Table of maximum zone-centre phonon frequency without LO shift, volume per atom, minimum optical phonon frequency and density for crystals of four elements

The following table holds calculated maximum zone-centre phonon frequency without LO shift, volume per atom, minimum optical phonon frequency and density for 13 crystals of four elements. We run all calculations with PET-OMat-S+D3(BJ) in UPET.

```
crystal     structure  max. phonon at Γ, no LO shift (cm⁻¹)  volume per atom (Å³)  min. optical phonon at Γ (cm⁻¹)  density (g/cm³)
Cs2SnPbBr6       P4/m                                 150.8                  39.5                            −29.2             4.51
CdPbTeSe         Pmm2                                 157.2                  37.2                             18.2             5.87
CsRbPb2Br6     P4/mmm                                 160.2                  41.4                            −28.2             4.46
GaIn2Sb2As       P3m1                                 209.2                  30.8                             30.0             5.55
LuTlPI            R3m                                 261.9                  30.2                             52.4             7.38
Cd4TeSe2S          Pm                                 263.2                  29.2                             26.0             5.46
BiSbS2I2       Pmn2_1                                 310.2                  29.3                             27.2             6.12
HfSnSe3S         P3m1                                 320.1                  24.2                             26.8             6.49
BaMg2AsP         P4mm                                 378.7                  28.4                             75.5             3.42
WMoSe2S2         P3m1                                 441.5                  18.6                             15.7             7.46
K4PbCS            R3m                                 619.9                  34.9                             25.2             2.77
ZrSnN2Cl2        C2/m                                 662.5                  17.5                             52.3             4.90
Al2Ga2BP5         R3m                                 711.1                  18.4                             61.3             3.23
```

CsRbPb2Br6 shows the largest volume per atom in the table, at 41.4 Å³, while ZrSnN2Cl2 has the smallest, at 17.5 Å³. The table shows a tendency for volume per atom to fall where maximum zone-centre phonon frequency without LO shift rises. One departure is seen for K4PbCS, whose maximum zone-centre phonon frequency without LO shift of 619.9 cm⁻¹ is higher than the 263.2 cm⁻¹ of Cd4TeSe2S, while its volume per atom of 34.9 Å³ is larger than the 29.2 Å³ of Cd4TeSe2S. A negative value in this table stands for an imaginary phonon frequency, which means the structure is not stable in this form.